This table gives 8 crystals that contain germanium with their minimum optical phonon frequency and mean nearest-neighbour distance, calculated in CP2K 2026.2 with PBE.

| crystal | structure | min. optical phonon at Γ (cm⁻¹) | mean nearest-neighbour distance (Å) |
|---|---|---|---|
| Ge3N4 | P6_3/m | 106.06 | 1.860 |
| Si3GeC2 | I-4m2 | 127.33 | 2.005 |
| Si5Ge2C3 | I-4m2 | 81.70 | 2.034 |
| CdGeSbN | P3m1 | 59.36 | 2.189 |
| SiGe7 | Amm2 | 58.66 | 2.466 |
| LuNi2Ge2 | I4/mmm | 69.35 | 2.507 |
| Ge7Pb | P3m1 | 30.67 | 2.539 |
| La2AlPtGe2 | Imm2 | 43.42 | 2.763 |

Of all entries, La2AlPtGe2 has the largest mean nearest-neighbour distance, 2.763 Å, and Ge3N4 the smallest mean nearest-neighbour distance, 1.860 Å. Mean nearest-neighbour distance tends to be smaller where minimum optical phonon frequency is higher. Compare Si3GeC2 and Ge3N4. Si3GeC2 has a higher minimum optical phonon frequency (127.33 cm⁻¹ vs 106.06 cm⁻¹), but its mean nearest-neighbour distance is larger: 2.005 Å vs 1.860 Å.